We start from a table of 8 films that contain hafnium. The columns give the density of states near the Fermi level and work function, which were obtained from PBEsol calculations run in GPAW 26.7.0 with local orbitals. The structures used here were relaxed beforehand with PBE.

| crystal | crystal structure | film | DOS within 0.2 eV of the Fermi level (states/eV per atom) | work function (eV) |
|---|---|---|---|---|
| HfNbC2(11-20) | R-3m | 6.4 Å | 0.44 | 3.77 |
| HfVPb(001) | – | 7 Å, Pb at the surface | 1.49 | 3.70 |
| HfVGa(001) | – | 7 Å, Ga at the surface | 0.70 | 3.62 |
| HfAl2(10-10) | P6_3/mmc | 9.1 Å | 0.49 | 3.97 |
| HfTiSi2(100) | – | 7 Å, Ti at the surface | 0.60 | 3.84 |
| HfIrSi2(100) | Pmn2_1 | 12.1 Å | 0.43 | 4.55 |
| HfVGe(001) | – | 7 Å, Ge at the surface | 0.76 | 3.29 |
| HfVAs(001) | – | 7 Å, As at the surface | 0.64 | 2.97 |

As a rule, a higher density of states near the Fermi level tends to come with a smaller work function in this table, though not in every case. Compare HfVPb(001) and HfVAs(001). HfVPb(001) has the higher density of states near the Fermi level, 1.49 states/eV per atom against 0.64 states/eV per atom. But its work function, 3.70 eV, is larger than the 2.97 eV of HfVAs(001).

Among the crystals, 4 contain vanadium. Their density of states near the Fermi level averages 0.90 states/eV per atom, and that of the other crystals averages 0.49 states/eV per atom. The highest density of states near the Fermi level in the table belongs to HfVPb(001) (1.49 states/eV per atom). The lowest belongs to HfIrSi2(100) (0.43 states/eV per atom).